## Computed work function, mean nearest-neighbour distance and density of states near the Fermi level of films with (110) faces that contain cobalt

The work function, mean nearest-neighbour distance and density of states near the Fermi level shown here for 15 films with (110) faces that contain cobalt come from PBEsol calculations run in VASP 6.6.1.

```
crystal        crystal structure                     film  work function (eV)  mean nearest-neighbour distance (Å)  DOS within 0.2 eV of the Fermi level (states/eV per atom)
CoPt(110)                      –  11 Å, Pt at the surface                5.25                                2.561                                                       1.28
Cr3Co5W2(110)                  –    9 Å, W at the surface                4.71                                2.443                                                       1.17
MnCoNiPt(110)               Pmm2                    8.5 Å                5.01                                2.463                                                       1.13
AlCoCuIr(110)                  –   8 Å, Co at the surface                5.03                                2.466                                                       1.02
NbAlCo2(110)              P4/mmm                    3.9 Å                4.22                                2.448                                                       1.00
Fe3Co(110)                P4/mmm                    5.9 Å                4.90                                2.393                                                       0.86
TiGaCo2(110)                   –   8 Å, Ga at the surface                4.89                                2.434                                                       0.84
CoPtSiGe(110)               P4mm                    4.6 Å                5.05                                2.324                                                       0.83
TiAlCoCu(110)               P4mm                    9.9 Å                4.33                                2.437                                                       0.79
ZrGaCo2(110)             Heusler                    6.3 Å                4.22                                2.492                                                       0.71
HfBeCo2(110)                   –   9 Å, Be at the surface                4.29                                2.310                                                       0.70
CoSi2(110)                     –   8 Å, Si at the surface                5.03                                2.289                                                       0.64
AlInCoNi(110)                  –   8 Å, In at the surface                4.28                                2.434                                                       0.60
CoNiSi2(110)                Pmm2                    8.6 Å                4.98                                2.287                                                       0.55
CoRuSi2(110)              P4/mmm                    6.1 Å                4.95                                2.376                                                       0.40
```

A mean work function of 5.10 eV is found for the 3 crystals that contain platinum, against 4.65 eV for the others. No clear relation between density of states near the Fermi level and work function can be seen in this table.